Below are density of states near the Fermi level, density and mean nearest-neighbour distance of 16 crystals that contain silicon. None of the values is measured. They were computed in VASP with optB88-vdW. The mean atomic mass is not a calculated result. It follows from the formula.

| crystal | mean atomic mass (u) | DOS within 0.2 eV of the Fermi level (states/eV per atom) | density (g/cm³) | mean nearest-neighbour distance (Å) |
|---|---|---|---|---|
| LuRu2Si2 (I4/mmm) | 87 | 0.50 | 8.793 | 2.527 |
| Si3Ge2SnC2 (Pm) | 47 | 0.27 | 4.748 | 2.110 |
| NiPtSiGe (Pm) | 89 | 0.37 | 9.940 | 2.387 |
| NiRu2Si6 (Immm) | 48 | 0.36 | 5.446 | 2.360 |
| SiSn (P3m1) | 73 | 0.16 | 4.385 | 2.545 |
| Cu3SiTe (Pmmm) | 69 | 0.49 | 6.307 | 2.421 |
| HfSi (Cmmm) | 103 | 0.46 | 9.606 | 2.712 |
| NbSi2C3 (P3m1) | 31 | 0.51 | 4.320 | 1.941 |
| FeCoSi4 (R-3m) | 38 | 0.61 | 4.827 | 2.332 |
| Si4GeC3 (P3m1) | 28 | 0.21 | 3.364 | 1.964 |
| WSi2C3 (P3m1) | 46 | 0.28 | 6.717 | 1.919 |
| MoSi2 (I4/mmm) | 51 | 0.08 | 6.117 | 2.605 |
| Si5Ge2C3 (P3m1) | 32 | 0.22 | 3.795 | 2.113 |
| RuSi2 (fluorite) | 52 | 0.79 | 5.630 | 2.470 |
| Ni3Si (Cu3Au type) | 51 | 0.58 | 7.854 | 2.480 |
| CoW2Si3Ge3 (I4mm) | 81 | 0.26 | 9.410 | 2.548 |

The mean nearest-neighbour distance and the mean atomic mass tend to rise together. Crystals with a larger mean nearest-neighbour distance mostly have a higher mean atomic mass. The trend fails for MoSi2 and NiPtSiGe. By mean nearest-neighbour distance, MoSi2 is ahead: 2.605 Å against 2.387 Å. By mean atomic mass, the result is lower for MoSi2: 51 u against 89 u. NiPtSiGe and NiRu2Si6 have nearly the same mean nearest-neighbour distance: 2.387 Å and 2.360 Å. Their mean atomic masses differ clearly: 89 u and 48 u. For mean nearest-neighbour distance, HfSi leads with 2.712 Å. WSi2C3 comes last with 1.919 Å.